For 17 crystals that contain fluorine, the density and volume per atom come from calculations with r2SCAN+rVV10 in VASP 6.6.1. The table collects them. The mean atomic mass is not a result of the calculations. It follows from the formula.

| crystal | structure | density (g/cm³) | volume per atom (Å³) | mean atomic mass (u) |
|---|---|---|---|---|
| CdF2 | fluorite | 6.42 | 13.0 | 50 |
| NaF | rock salt | 2.96 | 11.8 | 21 |
| CaMgF4 | R-3m | 3.37 | 11.5 | 23 |
| SiF | R-3m | 3.39 | 11.5 | 24 |
| PbF2 | fluorite | 7.96 | 17.0 | 82 |
| AuBF4 | P4/mmm | 7.92 | 9.9 | 47 |
| KMgF3 | cubic perovskite | 3.24 | 12.3 | 24 |
| Cs2TlF3 | P-6m2 | 5.86 | 24.9 | 88 |
| CdF2 | P6_3/mmc | 6.07 | 13.7 | 50 |
| KZnF3 | cubic perovskite | 4.10 | 13.1 | 32 |
| ZnBF5 | P4/mmm | 4.56 | 8.9 | 24 |
| LiF | CsCl type | 2.78 | 7.8 | 13 |
| KF | P6_3/mmc | 2.14 | 22.6 | 29 |
| YCuF4 | I-4 | 5.20 | 12.2 | 38 |
| KF | CsCl type | 3.08 | 15.7 | 29 |
| Tl2GeF4 | P-42m | 6.27 | 21.1 | 80 |
| KF | rock salt | 2.62 | 18.4 | 29 |

The density is highest for PbF2 (7.96 g/cm³) and lowest for KF (P6_3/mmc) (2.14 g/cm³). The density and the mean atomic mass tend to rise together. A higher density usually comes with a higher mean atomic mass. CaMgF4 and KF (P6_3/mmc) break the tendency. With 3.37 g/cm³, CaMgF4 has a higher density than KF (P6_3/mmc), which has 2.14 g/cm³. Yet the mean atomic mass of CaMgF4, 23 u, is lower than that of KF (P6_3/mmc), 29 u. KF (P6_3/mmc) is less dense than CaMgF4, although its atoms are heavier. They take up more room. The volume per atom is 22.6 Å³ for KF (P6_3/mmc) and 11.5 Å³ for CaMgF4. Of the crystals in the table, 5 contain potassium. They average 3.04 g/cm³ in density. The remaining crystals average 5.23 g/cm³.